The rows hold 10 crystals of four elements. Their band gaps are calculated values, obtained with r2SCAN in GPAW. The mean atomic mass was not computed. It is read off the chemical formula.

```
crystal     structure  band gap (eV)  mean atomic mass (u)
Mg4ZnCdO6          Cm          2.428                    31
YAlIn2N4        I-42m          1.506                    50
Na2TaNbO6       Fm-3m          2.398                    42
TaNb2CN2         I4mm          0.000                    68
KScHf2O6       P4/mmm          2.114                    54
TiVW2N2          Imm2          0.000                    82
HfTiGe2O6       Fm-3m          2.029                    47
Mg2ZnGe3S6       P2/m          0.000                    44
SnGeSiC        Pmn2_1          0.000                    58
ScTaRu2Si2     Pmn2_1          0.000                    81
```

The 4 crystals that contain oxygen have a mean band gap of 2.242 eV. The others average 0.251 eV. Sort the rows by band gap, and the mean atomic mass mostly falls. Exceptions exist. Take KScHf2O6: its band gap, 2.114 eV, is larger than that of Mg2ZnGe3S6, 0.000 eV. Yet its mean atomic mass, 54 u, is higher than that of Mg2ZnGe3S6, 44 u.

Not every crystal here is known to be makeable. Calculations of this kind cannot tell, and some exist only on paper.